## Calculated values of layer spacing, density of states near the Fermi level and energy above the bulk for sheets that contain sulfur

Using the unnamed code, r2SCAN+rVV10 calculations were carried out for 6 sheets that contain sulfur. The table holds their calculated layer spacing, density of states near the Fermi level and energy above the bulk.

| crystal | form | layer spacing (Å) | DOS within 0.2 eV of the Fermi level (states/eV per atom) | energy above the bulk (J/m²) |
|---|---|---|---|---|
| TiPdMoS6 | 3 layers | 5.76 | 0.20 | 0.462 |
| TaSn2SeS5 | 2 layers | 5.98 | 0.19 | 0.278 |
| ScNb2InSe4S4 | 2 layers | 5.99 | 0.12 | 0.333 |
| TaWMoS6 | 2 layers | 6.10 | 0.29 | 0.408 |
| TaWS4 | 2 layers | 6.11 | 0.35 | 0.398 |
| ReWTeS3 | 2 layers | 6.31 | 0.42 | 0.389 |

Across the table, the layer spacing ranged from 5.76 Å for TiPdMoS6 to 6.31 Å for ReWTeS3. The layer spacing mostly rose with the density of states near the Fermi level across the table. TiPdMoS6 and ScNb2InSe4S4 went against this tendency. TiPdMoS6 had the higher density of states near the Fermi level (0.20 states/eV per atom against 0.12 states/eV per atom), yet its layer spacing (5.76 Å) was smaller than that of ScNb2InSe4S4 (5.99 Å).